### Crystals that contain cobalt: volumes per atom

The table below gives the volumes per atom of 10 crystals that contain cobalt, calculated with MACE-MPA-0 in MACE 0.3.16. The mean atomic mass requires no calculation, being determined by the formula.

```
crystal	structure	mean atomic mass (u)	volume per atom (Å³)
BaFeCoAs2	I-4m2	80.39	19.77
MnCoSb	I-4m2	78.54	16.81
Ta4Co2WMo	P4/nmm	140.18	15.62
TaAlCo	Cmmm	88.95	14.27
Co2Ni2PdPt3	Pmm2	115.86	13.53
Co3Cu4Pt	P3m1	78.26	12.29
Co8PdRu	P2/m	67.90	11.80
MgCo2CuN	P4/mmm	43.94	11.78
Co3RuSi4	R3	48.78	11.42
Fe2CoPtB4	Pm	51.12	8.59
```

There is a general tendency for a larger volume per atom to be accompanied by a higher mean atomic mass. MnCoSb is an exception: its volume per atom is larger than that of Co2Ni2PdPt3 (16.81 Å³ against 13.53 Å³), yet its mean atomic mass is lower (78.54 u against 115.86 u). Another exception is found for BaFeCoAs2 and Ta4Co2WMo. Of the two, BaFeCoAs2 has the larger volume per atom, at 19.77 Å³ against 15.62 Å³, but its mean atomic mass (80.39 u) is lower than that of Ta4Co2WMo (140.18 u). Of the crystals listed, 3 contain platinum. Their mean volume per atom is 11.47 Å³, compared with 14.50 Å³ for the others.